# Comparing crystals of space group I4/mmm by minimum optical phonon frequency, transverse speed of sound and longitudinal speed of sound

The table below lists the minimum optical phonon frequency, transverse speed of sound and longitudinal speed of sound of 9 crystals of space group I4/mmm, all calculated with SevenNet-l3i5 in SevenNet.

```
crystal     min. optical phonon at Γ (cm⁻¹)  transverse speed of sound (km/s)  longitudinal speed of sound (km/s)
Sc3In2N5                              104.0                              4.27                               7.510
Al4Co2RhRu                            132.7                              3.41                               6.639
CoNi3                                 158.3                              3.38                               6.430
AlNi7                                 141.3                              2.98                               5.944
Al2Co2Cu                              127.5                              2.86                               6.061
Ca5Se4O                              -165.7                              2.83                               4.903
CoCu2                                 151.6                              2.43                               5.390
K5Br4Cl                                25.6                              1.70                               3.063
K2Na2I2O                               11.9                              1.57                               3.025
```

The transverse speed of sound ranges from 1.57 km/s for K2Na2I2O up to 4.27 km/s for Sc3In2N5. On the whole, the longitudinal speed of sound and the transverse speed of sound go up together: a higher longitudinal speed of sound tends to come with a higher transverse speed of sound. The trend breaks for Al2Co2Cu and AlNi7. Al2Co2Cu has a longitudinal speed of sound of 6.061 km/s and AlNi7 one of 5.944 km/s, yet the transverse speed of sound is 2.86 km/s for Al2Co2Cu and 2.98 km/s for AlNi7, so lower for Al2Co2Cu. If you see a negative frequency in the phonon table, that is an imaginary mode, and it means the structure is not stable in the form given here.